Using r2SCAN as implemented in the unnamed plane-wave code, the formation energy and density were calculated for 11 crystals of space group Immm. The results are shown below.

```
crystal      formation energy (eV/atom)  density (g/cm³)
Ti3VO8                          −3.1274             4.36
Sc2Se3                          −1.9585             4.43
Mg3Zn2O5                        −2.3965             4.98
Ti3SnO8                         −2.9294             4.98
Mg2NbO3                         −2.3293             5.25
ZrSiGe2O8                       −2.4124             5.54
In5Fe6Pb                         0.1010             8.22
AlIn2Fe3Co6                     −0.1131             8.59
Zr2HfN3                         −1.9299             9.37
Th2ZnN3                         −1.3767            10.60
Ta2NbC3                         −0.7318            12.18
```

On the whole, a higher density goes with a higher formation energy in this table. Not every pair follows this. Although ZrSiGe2O8 has a higher density than Sc2Se3 (5.54 g/cm³ against 4.43 g/cm³), its formation energy is lower (−2.4124 eV/atom against −1.9585 eV/atom).